What follows is a table of 8 molybdenum-doped crystals. For each, the gap between filled and empty levels, change in volume per atom, maximum atomic spin moment and distance to the site's neighbours come from calculations with PBEsol, carried out in the unnamed plane-wave code.

| crystal | crystal structure | defect | gap between filled and empty levels (eV) | change in volume (%) | max. spin moment of an atom (μB) | mean distance to neighbours (Å) |
|---|---|---|---|---|---|---|
| Ba2LaTaO6 | R-3 | Mo-doped, cell of 40 atoms | 0.00 | -0.5 | 0.52 | 1.97 |
| ScTaO4 | P2/c | Mo-doped, cell of 24 atoms | 0.02 | -0.6 | 0.52 | 1.98 |
| ZnSnP2 | I-42d | Mo-doped, cell of 40 atoms | 0.15 | -1.0 | 1.03 | 2.35 |
| Cu2ZnSnS4 | I-4 | Mo-doped, cell of 40 atoms | 0.03 | -1.1 | 1.13 | 2.30 |
| Si | Cmcm | Mo-doped, cell of 36 atoms | 0.19 | 0.9 | 1.23 | 2.42 |
| Cu2ZnSnSe4 | I-4 | Mo-doped, cell of 32 atoms | 0.00 | -1.4 | 1.26 | 2.43 |
| Al2GaInO6 | R3 | Mo-doped, cell of 40 atoms | 0.03 | 2.6 | 1.55 | 2.08 |
| MgSe | zinc blende | Mo-doped, cell of 54 atoms | 0.00 | 0.0 | 2.61 | 2.57 |

As a rule of thumb, the distance to the site's neighbours follows the maximum atomic spin moment here. A crystal whose maximum atomic spin moment is larger mostly has a distance to the site's neighbours that is larger. Compare Mo-doped Al2GaInO6 and Mo-doped ZnSnP2: the maximum atomic spin moment is larger for Mo-doped Al2GaInO6 (1.55 μB, against 1.03 μB), while the distance to the site's neighbours is smaller (2.08 Å, against 2.35 Å). Of the crystals in the table, 3 contain oxygen. Their mean maximum atomic spin moment is 0.86 μB, against 1.45 μB for the others.